# Calculated maximum atomic spin moment, gap between filled and empty levels and defect formation energy of gallium vacancies in crystals that contain oxygen

The table lists the maximum atomic spin moment, gap between filled and empty levels and defect formation energy of 8 gallium vacancies in crystals that contain oxygen, as calculated with r2SCAN in VASP.

| crystal | crystal structure | defect | max. spin moment of an atom (μB) | gap between filled and empty levels (eV) | defect formation energy (eV) |
|---|---|---|---|---|---|
| ScGaCu2O4 | P-3m1 | Ga vacancy, cell of 31 atoms | 0.237 | 0.00 | 6.998 |
| GaBO3 | R-3c | Ga vacancy, cell of 39 atoms | 0.303 | 0.00 | 11.028 |
| LaGaO3 | R-3c | Ga vacancy, cell of 29 atoms | 0.395 | 0.00 | 9.485 |
| Ga2CdO4 | spinel | Ga vacancy, cell of 27 atoms | 0.400 | 0.00 | 9.498 |
| CaGa2O4 | spinel | Ga vacancy, cell of 27 atoms | 0.430 | 0.15 | 9.281 |
| AlGaO3 | R32 | Ga vacancy, cell of 39 atoms | 0.538 | 0.31 | 9.340 |
| AlGa3O6 | R3 | Ga vacancy (site 2 of 3), cell of 39 atoms | 0.549 | 0.31 | 9.589 |
| Al2Ga2SnO8 | C2/m | Ga vacancy, cell of 38 atoms | 0.759 | 0.09 | 10.399 |

Crystals with a larger gap between filled and empty levels tend to have a larger maximum atomic spin moment as well. An exception is formed by the Ga vacancy in AlGaO3 and the Ga vacancy in Al2Ga2SnO8: the gap between filled and empty levels of the Ga vacancy in AlGaO3 (0.31 eV) is larger than that of the Ga vacancy in Al2Ga2SnO8 (0.09 eV), yet its maximum atomic spin moment (0.538 μB) is smaller than that of the Ga vacancy in Al2Ga2SnO8 (0.759 μB).

The maximum atomic spin moment ranges from 0.237 μB for the Ga vacancy in ScGaCu2O4 to 0.759 μB for the Ga vacancy in Al2Ga2SnO8. The 3 crystals that contain aluminium have a mean maximum atomic spin moment of 0.615 μB, the others one of 0.353 μB.

The defects are taken as neutral, and their energies refer to atoms exchanged with the pure elements.